Crystals of space group P4/mmm that contain platinum: density of states near the Fermi level and Fermi velocity

The table covers 8 crystals of space group P4/mmm that contain platinum. Its columns give the density of states near the Fermi level and Fermi velocity, computed with LDA in FLEUR MaX-R8.1. Structural relaxation was done first, with PBE, not with the method used for the values here. Bear in mind that the mean atomic mass is not a computed value. The formula fixes it.

\begin{tabular}{lrrr}
\hline
crystal & mean atomic mass (u) & DOS within 0.2 eV of the Fermi level (states/eV per atom) & mean Fermi velocity (×10⁵ m/s) \\
\hline
Al2CoPt & 77.0 & 0.5 & 4.470 \\
Ga2Pt & 111.5 & 0.4 & 7.494 \\
Pt2SiGe & 122.7 & 0.5 & 7.260 \\
MnPt & 125.0 & 0.6 & 4.286 \\
FePt & 125.5 & 0.7 & 4.651 \\
CoPt & 127.0 & 1.2 & 3.704 \\
NiAgPt2 & 139.2 & 1.2 & 3.109 \\
PtRh & 149.0 & 1.8 & 3.971 \\
\hline
\end{tabular}

Compare the density of states near the Fermi level with the mean atomic mass. In most cases the crystal whose density of states near the Fermi level is higher also has the higher mean atomic mass. Al2CoPt is an exception. Its density of states near the Fermi level is higher than that of Ga2Pt (0.5 states/eV per atom against 0.4 states/eV per atom). Yet its mean atomic mass is lower: 77.0 u against 111.5 u. The density of states near the Fermi level ranges from 0.4 states/eV per atom for Ga2Pt to 1.8 states/eV per atom for PtRh.